The change in volume per atom, distance to the site's neighbours and maximum gap near the Fermi level of 11 zinc-doped crystals appear in the table that follows. They come from calculations with r2SCAN, carried out in GPAW.

| crystal | crystal structure | defect | change in volume (%) | mean distance to neighbours (Å) | max. gap near the Fermi level (eV) |
|---|---|---|---|---|---|
| InAs | zinc blende | Zn-doped, cell of 32 atoms | -1.6 | 2.471 | 0.21 |
| AlGaIn2As4 | P3m1 | Zn-doped, cell of 32 atoms | -0.5 | 2.480 | 0.44 |
| InAgS2 | I-42d | Zn-doped, cell of 32 atoms | -0.3 | 2.382 | 0.72 |
| Al2Ga3As5 | R3m | Zn-doped, cell of 30 atoms | -0.3 | 2.439 | 1.10 |
| Al3Ga2As5 | R3m | Zn-doped, cell of 30 atoms | -0.2 | 2.444 | 1.32 |
| AlGa2As3 | P6_3mc | Zn-doped, cell of 36 atoms | -0.2 | 2.443 | 1.11 |
| AlInAsP | R3m | Zn-doped, cell of 28 atoms | -0.2 | 2.444 | 1.62 |
| AlAs | zinc blende | Zn-doped, cell of 32 atoms | -0.2 | 2.450 | 1.77 |
| Al6As5P | Pm | Zn-doped, cell of 24 atoms | -0.1 | 2.428 | 1.62 |
| MgO | rock salt | Zn-doped, cell of 32 atoms | 0.3 | 2.130 | 5.16 |
| BP | zinc blende | Zn-doped, cell of 54 atoms | 2.1 | 2.174 | 1.06 |

The largest change in volume per atom in the table belongs to Zn-doped BP, at 2.1 %, and the smallest to Zn-doped InAs, at -1.6 %. The distance to the site's neighbours and the change in volume per atom broadly move in opposite directions: the crystals with a larger distance to the site's neighbours are, for the most part, those with a smaller change in volume per atom. Compare Zn-doped Al3Ga2As5 with Zn-doped InAgS2: Zn-doped Al3Ga2As5 has the larger distance to the site's neighbours, 2.444 Å as against 2.382 Å, and yet its change in volume per atom (-0.2 %) is larger than that of Zn-doped InAgS2 (-0.3 %).